# Crystals that contain gold, densities of states near the Fermi level from calculation

We report calculated densities of states near the Fermi level for 9 crystals that contain gold. Calculations used AM05 in VASP. Input structures were relaxed with PBEsol in a separate step. Mean atomic mass is determined by the formula and was not computed.

```json
[
  {"crystal": "BeAu (P2_13)", "mean atomic mass (u)": 103.0, "DOS within 0.2 eV of the Fermi level (states/eV per atom)": 0.258},
  {"crystal": "CdAu3Sn (P3m1)", "mean atomic mass (u)": 164.4, "DOS within 0.2 eV of the Fermi level (states/eV per atom)": 0.288},
  {"crystal": "Zn2CuAuSi2 (F222)", "mean atomic mass (u)": 74.6, "DOS within 0.2 eV of the Fermi level (states/eV per atom)": 0.317},
  {"crystal": "Mg2CuAuSi2 (F222)", "mean atomic mass (u)": 60.9, "DOS within 0.2 eV of the Fermi level (states/eV per atom)": 0.375},
  {"crystal": "AuSn2Sb2 (C2/c)", "mean atomic mass (u)": 135.6, "DOS within 0.2 eV of the Fermi level (states/eV per atom)": 0.410},
  {"crystal": "Zr3Ag3Au2 (Pmm2)", "mean atomic mass (u)": 123.9, "DOS within 0.2 eV of the Fermi level (states/eV per atom)": 0.596},
  {"crystal": "Zr2InCuAu (Cmmm)", "mean atomic mass (u)": 111.6, "DOS within 0.2 eV of the Fermi level (states/eV per atom)": 0.646},
  {"crystal": "LaHfCoAu (Amm2)", "mean atomic mass (u)": 143.3, "DOS within 0.2 eV of the Fermi level (states/eV per atom)": 0.808},
  {"crystal": "YAuO3 (R32)", "mean atomic mass (u)": 66.8, "DOS within 0.2 eV of the Fermi level (states/eV per atom)": 0.839}
]
```

No correlation between density of states near the Fermi level and mean atomic mass can be identified from these values. Among the listed crystals, density of states near the Fermi level is highest for YAuO3 (0.839 states/eV per atom) and lowest for BeAu (0.258 states/eV per atom).